**Crystals of space group P4/mmm: calculated bulk modulus, longitudinal speed of sound and density**

For 9 crystals of space group P4/mmm, the bulk modulus, longitudinal speed of sound and density were calculated with vdW-DF-cx using SIESTA 5.4.2 and are given below.

| crystal | bulk modulus (GPa) | longitudinal speed of sound (km/s) | density (g/cm³) |
|---|---|---|---|
| Li2SnPb | 34.3 | 2.85 | 6.58 |
| RbSr3AsSe2 | 34.2 | 3.90 | 3.84 |
| YPbPTe | 63.9 | 4.09 | 6.70 |
| Na2BrF | 27.4 | 4.24 | 2.80 |
| VGa | 157.8 | 5.72 | 7.27 |
| Ca2SeS | 56.0 | 5.74 | 3.27 |
| KLaSn2O6 | 148.0 | 6.52 | 6.13 |
| Sc2AlGaN4 | 207.1 | 9.27 | 4.86 |
| TiVN2 | 307.9 | 9.76 | 5.83 |

Crystals with a higher longitudinal speed of sound mostly have a higher bulk modulus as well. Na2BrF and Li2SnPb run against this tendency. The longitudinal speed of sound is 4.24 km/s for Na2BrF and 2.85 km/s for Li2SnPb, but the bulk modulus of Na2BrF, 27.4 GPa, is lower than that of Li2SnPb, 34.3 GPa. The bulk modulus ranges from 27.4 GPa for Na2BrF to 307.9 GPa for TiVN2.